### Computed values for point defects in crystals that contain scandium: defect formation energy, outward shift of the neighbours, maximum shift of a host atom and density of states near the Fermi level

Calculations with r2SCAN+rVV10 in the unnamed plane-wave code gave the defect formation energy, outward shift of the neighbours, maximum shift of a host atom and density of states near the Fermi level of 6 point defects in crystals that contain scandium. The table below shows the results.

| crystal | crystal structure | defect | defect formation energy (eV) | mean outward shift of neighbours (Å) | max. shift of a host atom (Å) | DOS within 0.4 eV of the Fermi level (states/eV per atom) |
|---|---|---|---|---|---|---|
| Ba2ScPbO6 | Fm-3m | Ba vacancy, cell of 29 atoms | 10.7 | 0.099 | 0.15 | 0.881 |
| Sc7P3 | P6_3mc | P vacancy, cell of 39 atoms | 0.7 | −0.030 | 0.20 | 0.923 |
| ThSc3As4 | Pm-3m | Sc-on-Th antisite, cell of 32 atoms | −0.9 | −0.098 | 0.10 | 0.244 |
| LiSc2Co | Heusler | Sc-on-Li antisite, cell of 32 atoms | 0.7 | 0.095 | 0.10 | 0.632 |
| Sc2AlSi2 | P4/mbm | Si-on-Sc antisite, cell of 30 atoms | 4.1 | −0.003 | 0.07 | 0.372 |
| Sc8N5 | R-3m | Sc vacancy (site 3 of 4), cell of 51 atoms | 5.3 | 0.131 | 0.14 | 0.411 |

The table shows a tendency. The higher the density of states near the Fermi level, the larger the maximum shift of a host atom, in most cases. The Sc-on-Li antisite in LiSc2Co and the Sc vacancy in Sc8N5 are an exception. The Sc-on-Li antisite in LiSc2Co has the higher density of states near the Fermi level (0.632 states/eV per atom against 0.411 states/eV per atom). Yet its maximum shift of a host atom is smaller, at 0.10 Å against 0.14 Å. The P vacancy in Sc7P3 has the highest density of states near the Fermi level in the table (0.923 states/eV per atom). The lowest belongs to the Sc-on-Th antisite in ThSc3As4 (0.244 states/eV per atom). All defects here are neutral, and their energies refer to atoms exchanged with the pure elements.